Listed here are 15 films that contain sulfur with their band gap and electron affinity, all calculated at the r2SCAN level using VASP. The crystal structures had been relaxed beforehand with PBEsol.

| crystal | crystal structure | film | band gap (eV) | electron affinity (eV) |
|---|---|---|---|---|
| TiSnS4(110) | Imma | 10.0 Å | 1.139 | 5.33 |
| Zr3Sn3Se2S10(110) | – | 8 Å, Se at the surface | 0.998 | 5.27 |
| SnSeS(110) | I4_1md | 7.9 Å | 1.004 | 5.01 |
| Hf3S2O4(100) | – | 8 Å, S at the surface | 1.933 | 4.97 |
| AgGaS2(110) | I-42d | 8.0 Å | 2.151 | 4.01 |
| Ge4SnTe2S3(11-20) | R3m | 8.1 Å | 0.925 | 4.00 |
| Mg2SeS(11-20) | R-3m | 5.6 Å | 0.963 | 3.83 |
| Sn2TeS(010) | Cm | 8.5 Å | 0.846 | 3.79 |
| MgS2(11-20) | R-3m | 9.8 Å | 1.455 | 3.73 |
| CdZnS2(11-20) | – | 8 Å, S at the surface | 2.673 | 3.71 |
| Cd5SeS4(100) | Imm2 | 4.2 Å | 2.448 | 3.68 |
| Al2CS(11-20) | R3m | 6.9 Å | 1.397 | 3.59 |
| SnPb2S3(100) | Immm | 8.3 Å | 1.252 | 3.30 |
| PbSnS2(110) | P4/mmm | 11.7 Å | 1.268 | 3.03 |
| CsRbPt3S4(110) | Fmm2 | 5.5 Å | 0.431 | 3.01 |

The largest band gap belongs to CdZnS2(11-20) (2.673 eV), the smallest band gap to CsRbPt3S4(110) (0.431 eV). Across these crystals, the band gap shows no clear trend with the electron affinity. Averaged over the 7 crystals that contain tin, the band gap is 1.062 eV. For the others it is 1.681 eV. MgS2(11-20) and CdZnS2(11-20) are close in electron affinity, 3.73 eV against 3.71 eV, but not in band gap, 1.455 eV against 2.673 eV.